Volume per atom, density, maximum zone-centre phonon frequency without LO shift and formation energy computed for crystals that contain hafnium

We used MACE with MACE-MPA-0 to calculate the volume per atom, density, maximum zone-centre phonon frequency without LO shift and formation energy of 10 crystals that contain hafnium, and the table summarizes what came out.

| crystal | volume per atom (Å³) | density (g/cm³) | max. phonon at Γ, no LO shift (cm⁻¹) | formation energy (eV/atom) |
|---|---|---|---|---|
| ZrHfTiO6 (Imm2) | 10.60 | 7.20 | 644 | -3.3262 |
| NaScHfTiO6 (F-43m) | 12.40 | 5.23 | 911 | -2.8838 |
| SrHfNbPbO6 (F-43m) | 14.12 | 7.79 | 697 | -2.7853 |
| HfTiPb2O6 (R3m) | 13.73 | 8.91 | 766 | -2.5881 |
| Zr2Hf3TiN6 (Cm) | 11.56 | 10.17 | 515 | -1.7784 |
| Hf3Ta5N8 (Amm2) | 10.99 | 14.66 | 634 | -1.3358 |
| BaHfGe (P4/nmm) | 34.88 | 6.16 | 137 | -0.4380 |
| HfWSnC (R3m) | 15.98 | 12.81 | 410 | -0.3385 |
| HfFeCoNi (Pmm2) | 13.85 | 10.55 | 205 | -0.1742 |
| HfGeSn2P4 (Cm) | 26.93 | 4.72 | 394 | -0.0583 |

- On the whole, crystals with a higher formation energy tend to have a lower maximum zone-centre phonon frequency without LO shift, although the trend is not without exceptions.
- HfTiPb2O6 and ZrHfTiO6 go against this tendency: with a formation energy of -2.5881 eV/atom, HfTiPb2O6 exceeds ZrHfTiO6 (-3.3262 eV/atom) in this respect, yet its maximum zone-centre phonon frequency without LO shift, 766 cm⁻¹, is higher than that of ZrHfTiO6, 644 cm⁻¹.
- HfGeSn2P4 and BaHfGe also go against the tendency: HfGeSn2P4 has the higher formation energy (-0.0583 eV/atom against -0.4380 eV/atom), yet its maximum zone-centre phonon frequency without LO shift is higher than that of BaHfGe (394 cm⁻¹ against 137 cm⁻¹).
- Taken as a group, the 4 crystals that contain oxygen average 754 cm⁻¹ in maximum zone-centre phonon frequency without LO shift, against 382 cm⁻¹ for all other entries.

Calculations of this kind leave open whether every crystal here can be made, and some of them exist only on paper.